## Net spin moment per atom and formation energy of crystals that contain bromine

The net spin moment per atom and formation energy of 6 crystals that contain bromine are listed in the table below. All values were calculated at the PBEsol level with Quantum ESPRESSO.

| crystal | net moment per atom (μB) | formation energy (eV/atom) |
|---|---|---|
| Na3CrBr6 (P-31c) | 0.300 | -1.3601 |
| InNiBr3 (Pnma) | 0.391 | -0.5740 |
| CrInBr3 (P2_1/c) | 0.800 | -0.7230 |
| K3Re2Br10O (I4/mmm) | 0.187 | -1.1051 |
| Fe2AsBr (R3m) | 1.051 | 0.2476 |
| LiVBr4 (I4_1md) | 0.333 | -1.1940 |

The lowest formation energy is obtained for Na3CrBr6, with -1.3601 eV/atom, and the highest for Fe2AsBr, with 0.2476 eV/atom. A tendency for the formation energy to be higher in crystals whose net spin moment per atom is larger can be seen in the table. A deviation is observed for Na3CrBr6 compared with K3Re2Br10O. Its net spin moment per atom is larger (0.300 μB against 0.187 μB), but its formation energy (-1.3601 eV/atom) is lower than that of K3Re2Br10O (-1.1051 eV/atom).